This table holds calculated volume per atom, density and density of states near the Fermi level for 7 crystals that contain vanadium, obtained with rVV10 in Quantum ESPRESSO 7.5.

| crystal | volume per atom (Å³) | density (g/cm³) | DOS within 0.2 eV of the Fermi level (states/eV per atom) |
|---|---|---|---|
| V3Al (Pm-3n) | 13.947 | 5.35 | 1.96 |
| VPt (Pmma) | 14.543 | 14.05 | 1.06 |
| V2AlC (P6_3/mmc) | 12.089 | 4.84 | 0.58 |
| NbVN2 (P3m1) | 12.226 | 5.84 | 0.57 |
| VWN2 (P-6m2) | 9.773 | 11.16 | 0.53 |
| NbVN2 (P-6m2) | 10.086 | 7.07 | 0.14 |
| TaVN2 (P-6m2) | 10.074 | 10.71 | 0.08 |

- The lowest density of states near the Fermi level in the table belonged to TaVN2 (0.08 states/eV per atom), the highest to V3Al (1.96 states/eV per atom).
- As a tendency, crystals with a larger volume per atom also showed a higher density of states near the Fermi level.
- One exception was VPt: its volume per atom was larger than that of V3Al (14.543 Å³ against 13.947 Å³), yet its density of states near the Fermi level was lower (1.06 states/eV per atom against 1.96 states/eV per atom).